# A table of effective electron mass, effective hole mass and band gap for crystals that contain tellurium

Here we have calculated the effective electron mass, effective hole mass and band gap for 7 crystals that contain tellurium, using MS2 as the method and GPAW as the program, and collected the results in a table. For these calculations we started from crystal structures that had been relaxed with PBEsol. We should keep in mind that the mean atomic mass is fixed by the formula and is therefore not a calculated result.

| crystal | mean atomic mass (u) | electron mass (mₑ) | hole mass (mₑ) | band gap (eV) |
|---|---|---|---|---|
| ZnCd2Te2Se (P3m1) | 104 | 0.09 | 0.229 | 0.4 |
| Na2Cd3Te4 (P-43m) | 99 | 0.13 | 0.305 | 1.3 |
| MgZnTe2 (P-4m2) | 86 | 0.16 | 0.327 | 2.0 |
| Cs2TeSe4 (C2/m) | 101 | 0.45 | 0.776 | 1.2 |
| Al6TeO12 (R-3) | 25 | 0.52 | 1.115 | 3.9 |
| CrAgTeSe (R3m) | 92 | 0.57 | 0.252 | 0.5 |
| GeTeO4 (Cmmm) | 44 | 0.84 | 0.539 | 0.5 |

As a rule of thumb for this table, a larger effective hole mass mostly comes with a larger band gap, even if not every pair of crystals follows it. An exception can be found in Cs2TeSe4 and MgZnTe2. With 0.776 mₑ, Cs2TeSe4 has a larger effective hole mass than MgZnTe2 with 0.327 mₑ, yet its band gap (1.2 eV) is smaller than the band gap of MgZnTe2 (2.0 eV). Reading down the column, we find that the effective hole mass is largest for Al6TeO12, at 1.115 mₑ, and smallest for ZnCd2Te2Se, at 0.229 mₑ.